Band gap and volume per atom of crystals that contain bromine

The table lists the band gap and volume per atom of 6 crystals that contain bromine, calculated with PBEsol in Quantum ESPRESSO. No calculation is needed for the mean atomic mass, since the formula determines it.

| crystal | mean atomic mass (u) | band gap (eV) | volume per atom (Å³) |
|---|---|---|---|
| Na3Li3Br2Cl4 (C2/m) | 33 | 4.78 | 20.5 |
| SrBrF (P6_3/mmc) | 62 | 4.85 | 22.2 |
| In2PBr (Pmn2_1) | 85 | 0.83 | 26.5 |
| CsGeBr3 (cubic perovskite) | 89 | 0.34 | 32.7 |
| KBr (rock salt) | 60 | 4.34 | 35.1 |
| Cs2GePbBr6 (Fm-3m) | 103 | 0.87 | 36.4 |

Compared pair by pair, the crystal whose mean atomic mass is higher usually has the larger volume per atom too. In2PBr and KBr run counter to this tendency. The mean atomic mass of In2PBr (85 u) exceeds that of KBr (60 u), whereas the volume per atom of In2PBr (26.5 Å³) is smaller than that of KBr (35.1 Å³). Of all entries, Cs2GePbBr6 has the largest volume per atom (36.4 Å³) and Na3Li3Br2Cl4 the smallest volume per atom (20.5 Å³).